I calculated the volume per atom and density for 12 crystals of space group R3m that contain germanium with LDA, using the unnamed code, and put the results in the table below. The mean atomic mass is taken from the formula, not from any of the calculations.

| crystal | volume per atom (Å³) | density (g/cm³) | mean atomic mass (u) |
|---|---|---|---|
| Si3Ge3Sn2C2 | 18.52 | 5.052 | 56.4 |
| In2GeS | 26.95 | 5.149 | 83.6 |
| La4Mn3Co5Ge4 | 17.58 | 7.706 | 81.6 |
| SiGe3 | 21.46 | 4.759 | 61.5 |
| LaMnCoGe | 17.88 | 7.554 | 81.4 |
| SiGe | 20.82 | 4.016 | 50.4 |
| GeTe | 25.53 | 6.513 | 100.1 |
| Si3Ge2Sn2C3 | 15.68 | 5.326 | 50.3 |
| Si2GeSn | 23.43 | 4.386 | 61.9 |
| Si7Ge7SnC | 19.95 | 4.348 | 52.2 |
| Ge2Sn2Pb3C3 | 21.10 | 8.186 | 104.0 |
| Hf3Ge2Sn2C3 | 18.48 | 8.574 | 95.4 |

Of all the crystals listed, Hf3Ge2Sn2C3 has the highest density and SiGe the lowest density: 8.574 g/cm³ and 4.016 g/cm³, respectively. There is a general tendency for the density to be higher where the mean atomic mass is higher, with some exceptions. A case that breaks the pattern is Si2GeSn. Its mean atomic mass is higher than that of Si3Ge2Sn2C3 (61.9 u vs. 50.3 u), and still its density is lower, 4.386 g/cm³ against 5.326 g/cm³ for Si3Ge2Sn2C3. The explanation for Si2GeSn being less dense than Si3Ge2Sn2C3, despite its heavier atoms, is space. Each atom in Si2GeSn takes up 23.43 Å³, compared with 15.68 Å³ in Si3Ge2Sn2C3, and density is mean atomic mass over volume per atom. The same thing happens with In2GeS and LaMnCoGe. The mean atomic mass of In2GeS is higher than that of LaMnCoGe (83.6 u vs. 81.4 u), yet its density is lower (5.149 g/cm³ vs. 7.554 g/cm³). In2GeS has the heavier atoms but is still the less dense of the two, because they take up more room: 26.95 Å³ per atom against 17.88 Å³ for LaMnCoGe. Density is mean atomic mass over volume per atom, so that accounts for it fully. Averaged over the 6 crystals that contain silicon, the density is 4.648 g/cm³, compared with 7.280 g/cm³ for the others.